# Maximum shift of a host atom, outward shift of the neighbours and gap between filled and empty levels for a set of point defects in crystals that contain silicon

The table below lists maximum shift of a host atom, outward shift of the neighbours and gap between filled and empty levels for 17 point defects in crystals that contain silicon. All values were calculated with PBEsol in the unnamed plane-wave code.

| crystal | crystal structure | defect | max. shift of a host atom (Å) | mean outward shift of neighbours (Å) | gap between filled and empty levels (eV) |
|---|---|---|---|---|---|
| SiGe | P2_1/m | Si-on-Ge antisite (next to 1 Ge and 3 Si), +2% biaxial strain in the (001) plane, cell of 64 atoms | 0.04 | -0.039 | 0.3 |
| WMo2Si6 | C222 | Mo vacancy, cell of 35 atoms | 0.11 | -0.071 | 0.0 |
| Si2Ge3Sn | I-4m2 | Sn-on-Ge antisite (next to 2 Si and 2 Sn), +1% biaxial strain in the (001) plane, cell of 54 atoms | 0.12 | 0.120 | 0.1 |
| SiGe2Sn | P-4m2 | Ge-on-Sn antisite, cell of 32 atoms | 0.13 | -0.131 | 0.0 |
| Tl2SiF6 | Fm-3m | F vacancy, cell of 35 atoms | 0.13 | 0.133 | 0.2 |
| TiPtSi | Pnma | Si vacancy, cell of 23 atoms | 0.16 | -0.081 | 0.0 |
| SiGe2SnO8 | P1 | Si-on-Ge antisite (site 1 of 2), cell of 36 atoms | 0.17 | -0.126 | 3.4 |
| Si9Sn | R3m | Sn-on-Si antisite (site 1 of 9), cell of 30 atoms | 0.21 | 0.174 | 0.0 |
| Si4GeSnC4 | I-4 | Si-on-Sn antisite, cell of 40 atoms | 0.22 | -0.221 | 0.9 |
| Si2N2O | Cmc2_1 | O vacancy, cell of 39 atoms | 0.26 | -0.244 | 4.3 |
| SiC4 | R-3m | Si vacancy, cell of 69 atoms | 0.26 | -0.131 | 0.1 |
| Si3Ge6SnPb2 | P31m | Pb-on-Si antisite (next to 3 Ge and 1 Pb), cell of 36 atoms | 0.28 | 0.223 | 0.0 |
| HfSiC2 | R3m | Si vacancy, cell of 27 atoms | 0.54 | 0.446 | 0.0 |
| Si2C3 | R3m | C vacancy (site 3 of 6), cell of 39 atoms | 0.54 | 0.143 | 0.6 |
| Si3GeO8 | C2 | O vacancy (site 3 of 4), cell of 23 atoms | 0.81 | -0.299 | 4.5 |
| Si6GeSnO16 | C2 | O vacancy (site 2 of 8), cell of 23 atoms | 0.93 | -0.349 | 3.6 |
| ZnSiO3 | Cm | Si-on-Zn antisite (site 2 of 2), cell of 30 atoms | 1.09 | -0.139 | 2.1 |

The gap between filled and empty levels and the outward shift of the neighbours broadly move in opposite directions: where the gap between filled and empty levels is larger, the outward shift of the neighbours is mostly smaller. The trend does not hold for the C vacancy in Si2C3 and the Ge-on-Sn antisite in SiGe2Sn. Although the C vacancy in Si2C3 has the larger gap between filled and empty levels (0.6 eV versus 0.0 eV), its outward shift of the neighbours of 0.143 Å is larger than the -0.131 Å of the Ge-on-Sn antisite in SiGe2Sn.